The table gives volume per atom, formation energy and density for 10 crystals that contain oxygen, calculated with MACE-MPA-0 in MACE 0.3.16. The column of mean atomic mass needs no calculation, only the formula.

```
crystal	structure	volume per atom (Å³)	formation energy (eV/atom)	density (g/cm³)	mean atomic mass (u)
Li16Nb2P8O	R-3	16.045	-0.8296	2.149	20.8
LiGaO2	Fd-3m	9.040	-2.1053	4.990	27.2
Na4TeO5	P-1	12.954	-1.6646	3.840	30.0
ZrHfTi2O8	I-4m2	12.542	-3.3220	5.444	41.1
TaInO4	P-4m2	11.589	-2.3769	8.592	60.0
Ba3SrTaNbO9	P3m1	16.250	-3.0596	6.250	61.2
La4S5O	Cm	25.775	-2.3992	4.715	73.2
InBiO3	Cm	17.129	-1.5133	7.209	74.4
Ga2HgPb2O6	R-3m	17.655	-1.1982	7.271	77.3
TaSnPb2O6	Fm-3m	14.190	-1.8544	9.479	81.0
```

The lowest density is that of Li16Nb2P8O, 2.149 g/cm³. The highest is that of TaSnPb2O6, 9.479 g/cm³. The density and the mean atomic mass broadly rise together in this table. Not every pair follows the tendency. ZrHfTi2O8 has a higher density than La4S5O (5.444 g/cm³ and 4.715 g/cm³), but its mean atomic mass is lower (41.1 u and 73.2 u). Why is La4S5O less dense than ZrHfTi2O8 when its atoms are heavier? They take up more room, at 25.775 Å³ per atom against 12.542 Å³. Density is mean atomic mass over volume per atom, and here the volume wins. TaInO4 and InBiO3 give one more counter-example. With the higher density of the two, 8.592 g/cm³ against 7.209 g/cm³, TaInO4 still has the lower mean atomic mass: 60.0 u against 74.4 u. More room per atom makes InBiO3 less dense than TaInO4: 17.129 Å³, compared with 11.589 Å³. That outweighs the greater mean atomic mass of InBiO3, since density is mean atomic mass divided by volume per atom.